Computed effective hole mass and density for crystals that contain iodine

The table lists the effective hole mass and density of 10 crystals that contain iodine. All values come from calculations with PBE in VASP 6.6.1.

| crystal | structure | hole mass (mₑ) | density (g/cm³) |
|---|---|---|---|
| K4I3Cl | Pm-3m | 1.196 | 2.732 |
| CsSnIBrCl | P4/mmm | 0.059 | 3.869 |
| MgScTe2I | I-4m2 | 1.140 | 4.218 |
| RbPbI2Br | P4/mmm | 0.160 | 4.252 |
| Cs3BiSbI9 | P3m1 | 1.285 | 4.411 |
| In3I2Br | P-6m2 | 0.252 | 4.508 |
| ZnTl2I3Cl | P2_1 | 1.039 | 5.033 |
| Cs2Au2I5Br | Fmm2 | 0.278 | 5.224 |
| Tl3I2Br | P-6m2 | 0.387 | 6.105 |
| TlI | CsCl type | 0.617 | 6.989 |

No crystal here exceeds TlI in density (6.989 g/cm³), and none falls below K4I3Cl (2.732 g/cm³). Knowing the effective hole mass of a crystal here says little about its density.